Debye temperature, minimum optical phonon frequency and bulk modulus of crystals of space group Cm

The calculations cover 7 crystals of space group Cm. They were run with PET-OMat-S in UPET. The table collects the resulting Debye temperature, minimum optical phonon frequency and bulk modulus.

| crystal | elastic Debye temperature (K) | min. optical phonon at Γ (cm⁻¹) | bulk modulus (GPa) |
|---|---|---|---|
| Ga2In2Te5S | 160.8 | 23.97 | 18.45 |
| Al4InAs2P3 | 401.1 | 59.84 | 71.04 |
| AlGa5As2N4 | 444.1 | 68.62 | 109.89 |
| HfTiSi3Ge | 454.4 | 100.65 | 121.60 |
| Al4Co3 | 501.4 | 103.47 | 117.39 |
| NiCu2Ru | 356.8 | 104.75 | 184.16 |
| Co4Ni2Ru | 469.7 | 123.32 | 177.24 |

A higher minimum optical phonon frequency usually means a higher bulk modulus in this table. The link is a tendency, not an exact one. An exception appears with Al4Co3 and HfTiSi3Ge. Of the two, Al4Co3 has the higher minimum optical phonon frequency: 103.47 cm⁻¹ versus 100.65 cm⁻¹. Its bulk modulus, however, is lower: 117.39 GPa versus 121.60 GPa. The minimum optical phonon frequency is highest for Co4Ni2Ru (123.32 cm⁻¹). It is lowest for Ga2In2Te5S (23.97 cm⁻¹).